Crystals of two elements: net spin moment per atom and degree of spin polarisation near the Fermi level

The table lists the net spin moment per atom and degree of spin polarisation near the Fermi level of 10 crystals of two elements, calculated with LDA in FLEUR MaX-R8.1. These calculations start from structures relaxed with PBEsol. Unlike the other columns, the mean atomic mass is fixed by the formula alone.

```json
[
  {"crystal": "FeCo2 (I4/mmm)", "mean atomic mass (u)": 58, "net moment per atom (μB)": 1.80, "degree of spin polarisation (%)": 21},
  {"crystal": "CrN (rock salt)", "mean atomic mass (u)": 33, "net moment per atom (μB)": 0.69, "degree of spin polarisation (%)": 23},
  {"crystal": "MnSi (P2_13)", "mean atomic mass (u)": 42, "net moment per atom (μB)": 0.34, "degree of spin polarisation (%)": 13},
  {"crystal": "Co5Ni (P2/m)", "mean atomic mass (u)": 59, "net moment per atom (μB)": 1.40, "degree of spin polarisation (%)": 66},
  {"crystal": "ErGa2 (P6/mmm)", "mean atomic mass (u)": 102, "net moment per atom (μB)": 0.79, "degree of spin polarisation (%)": 89},
  {"crystal": "LuFe2 (cubic Laves)", "mean atomic mass (u)": 96, "net moment per atom (μB)": 0.86, "degree of spin polarisation (%)": 14},
  {"crystal": "CoNi5 (C2/m)", "mean atomic mass (u)": 59, "net moment per atom (μB)": 0.77, "degree of spin polarisation (%)": 75},
  {"crystal": "Ni3Au (Cu3Au type)", "mean atomic mass (u)": 93, "net moment per atom (μB)": 0.39, "degree of spin polarisation (%)": 75},
  {"crystal": "Co2Ni3 (Immm)", "mean atomic mass (u)": 59, "net moment per atom (μB)": 0.99, "degree of spin polarisation (%)": 72},
  {"crystal": "Fe3Ge (Cu3Au type)", "mean atomic mass (u)": 60, "net moment per atom (μB)": 1.47, "degree of spin polarisation (%)": 49}
]
```

No clear trend links the net spin moment per atom to the mean atomic mass across these crystals. The 3 crystals that contain iron have a mean net spin moment per atom of 1.38 μB, the others a mean of 0.77 μB. The net spin moment per atom ranges from 0.34 μB for MnSi to 1.80 μB for FeCo2.